Calculated Young's modulus, bulk modulus, mean nearest-neighbour distance and transverse speed of sound of crystals of four elements

This table holds calculated Young's modulus, bulk modulus, mean nearest-neighbour distance and transverse speed of sound for 14 crystals of four elements, obtained with MACE-MPA-0 in MACE.

```
crystal      structure  Young's modulus (GPa)  bulk modulus (GPa)  mean nearest-neighbour distance (Å)  transverse speed of sound (km/s)
K2MnPI            Ima2                  16.33                18.3                                2.874                               1.4
Cs5RbBr2O2      I4/mmm                  25.82                18.6                                3.115                               1.6
Ga8Sb3As3P2       P3m1                  75.19                57.3                                2.496                               2.4
CoAgPtRu          Pmmm                 213.66               191.7                                2.706                               2.5
In4AsPO10           P1                 109.08                84.6                                1.839                               2.8
HfWCN              R3m                 303.33               280.1                                2.200                               2.8
Ti3CoRuMo         P4mm                 165.45               177.5                                2.649                               2.8
CaBe6CdS8        P-42m                  61.35                71.3                                2.223                               2.9
AlGaB2As4        P-42m                 101.36                79.2                                2.236                               2.9
Ta4NbV3C4           Pm                 250.42               241.8                                2.100                               2.9
TiGeN2O             Cc                  82.22                59.3                                1.816                               3.1
NiPd2RuSi4          Pm                 185.52               161.4                                2.390                               3.1
Ta5NbAs2P4          Cm                 311.21               206.9                                2.527                               3.4
Na2TaNbO6         P4/m                 240.58               131.8                                2.109                               4.2
```

For bulk modulus, the extremes were HfWCN at 280.1 GPa and K2MnPI at 18.3 GPa. A higher bulk modulus tended to go with a higher Young's modulus. Ti3CoRuMo and Na2TaNbO6 went against this. Ti3CoRuMo had the higher bulk modulus, 177.5 GPa against 131.8 GPa, but its Young's modulus, 165.45 GPa, was lower than the 240.58 GPa of Na2TaNbO6. For the crystals that contain niobium, 3 in all, the mean bulk modulus came to 193.5 GPa. The others averaged 109.0 GPa.